The table below collects the surface energy and band gap of 9 films with (100) faces that contain oxygen, all of which were calculated at the PBE level with the unnamed code.

```
crystal	crystal structure	film	surface energy (J/m²)	band gap (eV)
YTiO3(100)	Pnma	8.6 Å	1.1	0.000
TiRuO4(100)	Cmmm	6.5 Å	0.7	0.000
Y2BiO2(100)	I4/mmm	3.9 Å	0.8	0.000
LiLaVO4(100)	P4/nmm	7.6 Å	0.7	0.000
Na3WMo2O6(100)	C2/m	10.1 Å	1.2	0.000
IrO2(100)	rutile	9.1 Å	1.9	0.000
Sr4As2O(100)	I4/mmm	4.9 Å	0.5	0.723
HfGeO4(100)	Cmmm	16.5 Å	0.8	0.940
Al2O3(100)	Pbcn	7.1 Å	1.2	3.959
```

Within this table, the surface energy and the band gap show no clear relation to each other. Of the crystals in the table, IrO2(100) has the highest surface energy, at 1.9 J/m², while Sr4As2O(100) has the lowest, at 0.5 J/m².